# Crystals that contain titanium: minimum direct gaps

In this experiment 7 crystals that contain titanium were calculated with PBE+U in SIESTA, and their minimum direct gaps are set out below. The structures used here come from an earlier relaxation carried out with PBEsol. Mean atomic masses were obtained from the formulae rather than computed.

```
crystal    structure  mean atomic mass (u)  minimum direct gap (eV)
TiO2            Pbcn                 26.62                     3.06
K2TiO3          Immm                 29.01                     1.71
ZrTi3O8        P-4m2                 30.23                     2.77
TiGeO4          P6_3                 30.75                     4.46
Li2TiWO6        P4/m                 34.16                     2.06
HfTi2GeO8         Pm                 39.57                     3.74
LiTi2BiO6         R3                 40.76                     2.90
```

Ordering the crystals by mean atomic mass does not bring the minimum direct gap into any recognisable order. Of the crystals in the table, TiGeO4 has the largest minimum direct gap, at 4.46 eV, and K2TiO3 the smallest, at 1.71 eV. ZrTi3O8 and TiGeO4 are close in mean atomic mass, at 30.23 u and 30.75 u, yet distinctly apart in minimum direct gap, at 2.77 eV and 4.46 eV.